For 15 crystals of space group C222 that contain oxygen, the band gaps were calculated with HSE06@PBE in GPAW. The values are given below. Prior to these calculations, all structures had been relaxed with PBEsol. Mean atomic masses are taken from the formulas, not from the calculations.

```
crystal,mean atomic mass (u),band gap (eV)
Ge3SnO8,38.7,3.51
Sn2CO6,38.4,3.51
ZrGe2SnO8,40.3,3.81
Y2TaNbO8,48.3,4.11
ZrGe3O8,36.4,4.26
SnC2O6,26.5,4.28
Ge2SnO6,40.0,4.37
Hf2SnO6,63.5,5.38
HfSi2GeO8,36.3,5.44
Ge2CO6,28.1,5.48
ZrGe2O6,36.9,5.98
HfSi2O6,36.7,6.70
ZrSi2O6,27.0,6.78
Si2CO6,18.2,7.90
SiC2O6,16.5,8.80
```

Crystals with a larger band gap mostly have a lower mean atomic mass. Against the tendency, the mean atomic mass of Hf2SnO6 is higher than that of Sn2CO6 (63.5 u against 38.4 u), although Hf2SnO6 has the larger band gap (5.38 eV against 3.51 eV). With only one element changing down its group, the band gap decreases throughout: Si2CO6 7.90 eV, Ge2CO6 5.48 eV, Sn2CO6 3.51 eV. The 5 crystals that contain silicon have a mean band gap of 7.12 eV, the others one of 4.47 eV.